**Longitudinal speed of sound, maximum zone-centre phonon frequency without LO shift, Young's modulus and formation energy of crystals of three elements**

For 8 crystals of three elements, the longitudinal speed of sound, maximum zone-centre phonon frequency without LO shift, Young's modulus and formation energy were calculated with PBE, using VASP. The values are given in the table below.

| crystal | longitudinal speed of sound (km/s) | max. phonon at Γ, no LO shift (cm⁻¹) | Young's modulus (GPa) | formation energy (eV/atom) |
|---|---|---|---|---|
| MnIrB4 (Pmm2) | 7.234 | 892.1 | 385 | -0.27 |
| W3MoO12 (R-3) | 7.247 | 994.8 | 282 | -2.08 |
| Mg3ZnO4 (R-3m) | 8.091 | 634.1 | 237 | -2.37 |
| Al2AsP (Pm) | 6.648 | 420.5 | 109 | -0.55 |
| Al2TlP3 (I-4m2) | 5.344 | 411.3 | 97 | -0.32 |
| In3Sb2P (I-4m2) | 3.704 | 260.2 | 56 | -0.12 |
| La3InSi (Pm-3m) | 3.601 | 271.4 | 53 | -0.26 |
| ScTlTe2 (R-3m) | 3.027 | 220.8 | 50 | -0.92 |

Crystals with a higher Young's modulus mostly have a higher maximum zone-centre phonon frequency without LO shift as well. MnIrB4 and W3MoO12 run against this tendency. Although MnIrB4 has the higher Young's modulus (385 GPa, compared with 282 GPa for W3MoO12), its maximum zone-centre phonon frequency without LO shift of 892.1 cm⁻¹ is lower than the 994.8 cm⁻¹ of W3MoO12. A mean Young's modulus of 87 GPa is found for the 3 crystals that contain phosphorus, compared with 201 GPa for the rest.